## Comparing elastic constant C12, elastic constant C44, Young's modulus and transverse speed of sound across crystals that contain palladium

The table below gives the elastic constant C12, elastic constant C44, Young's modulus and transverse speed of sound for 13 crystals that contain palladium. All numbers come from PET-OMat-S calculations run in UPET 0.3.1.

| crystal | structure | C12 (GPa) | C44 (GPa) | Young's modulus (GPa) | transverse speed of sound (km/s) |
|---|---|---|---|---|---|
| PdTe2 | Pa-3 | 50.4 | 16.8 | 51.58 | 1.532 |
| BaPd2Sb2 | P4/mmm | 37.0 | 23.2 | 65.09 | 1.810 |
| Co3Pd2 | P-3m1 | 150.1 | 43.2 | 166.95 | 2.478 |
| CoNi4Pd5 | P-6m2 | 139.9 | 47.1 | 156.90 | 2.374 |
| Mn2Pd | P-3m1 | 62.6 | 50.6 | 143.76 | 2.709 |
| CuPd2Sb | P3m1 | 84.8 | 52.0 | 64.10 | 1.557 |
| ZrPdGe | half-Heusler | 101.0 | 63.7 | 133.13 | 2.568 |
| AlPd7 | Fm-3m | 148.8 | 68.8 | 115.22 | 1.981 |
| HfPdGe | half-Heusler | 104.9 | 69.1 | 141.14 | 2.284 |
| MnCoPd3Pt3 | P-4m2 | 145.3 | 93.3 | 176.08 | 2.153 |
| ZrHfPd6 | P4/mmm | 133.0 | 93.5 | 197.42 | 2.548 |
| MnCoNi3Pd3 | P-4m2 | 139.6 | 95.0 | 181.14 | 2.664 |
| FeNi2Pd | P4/mmm | 132.2 | 118.1 | 215.36 | 2.978 |

FeNi2Pd has an elastic constant C44 of 118.1 GPa. This is the highest elastic constant C44 in the table. PdTe2 has the lowest elastic constant C44, at 16.8 GPa. Most crystals with a higher Young's modulus also show a higher elastic constant C44. This does not have to hold for every pair. One exception can be seen when Co3Pd2 is compared with AlPd7. Co3Pd2 has the higher Young's modulus, 166.95 GPa against 115.22 GPa. But its elastic constant C44 is lower, 43.2 GPa against 68.8 GPa. The tendency also fails for CoNi4Pd5 and ZrPdGe. CoNi4Pd5 has a Young's modulus of 156.90 GPa, while ZrPdGe has 133.13 GPa. So CoNi4Pd5 has the higher Young's modulus. Its elastic constant C44 is lower, though, with 47.1 GPa against 63.7 GPa for ZrPdGe. A mean elastic constant C44 of 86.7 GPa is found for the 3 crystals that contain nickel. The remaining crystals give a mean of 57.4 GPa.